### Computed formation energies across a set of crystals that contain silicon

Using VASP 6.6.1, the formation energies of the 9 crystals that contain silicon collected in this table were computed with LDA. Mean atomic masses were obtained from the formulas and are not outputs of the calculations.

| crystal | structure | mean atomic mass (u) | formation energy (eV/atom) |
|---|---|---|---|
| Si5Sn6C | P3m1 | 72.06 | 0.5036 |
| Fe4Si3Sn | R3 | 53.29 | -0.3922 |
| TiNbW2Si4 | Pmm2 | 77.60 | -0.3064 |
| Cd4HgRh2Si | R3m | 110.52 | -0.0423 |
| HfCo6Si2Ge4 | P-6m2 | 67.60 | -0.5370 |
| TiTaSi2Ge2 | F222 | 71.71 | -0.4921 |
| Ba2TiSi2O8 | P4bm | 38.98 | -3.3771 |
| HfSiGeSnO8 | P-1 | 43.83 | -2.7005 |
| CoRu3Si8 | Pm-3m | 48.90 | -0.3843 |

The lowest formation energy is found for Ba2TiSi2O8 (-3.3771 eV/atom), the highest formation energy for Si5Sn6C (0.5036 eV/atom). Moving to entries with a higher formation energy, one usually finds that the mean atomic mass is higher as well. One deviation concerns CoRu3Si8 and HfCo6Si2Ge4, where the formation energy is higher for CoRu3Si8 (-0.3843 eV/atom, compared with -0.5370 eV/atom for HfCo6Si2Ge4) but the mean atomic mass of CoRu3Si8 (48.90 u) is lower than that of HfCo6Si2Ge4 (67.60 u).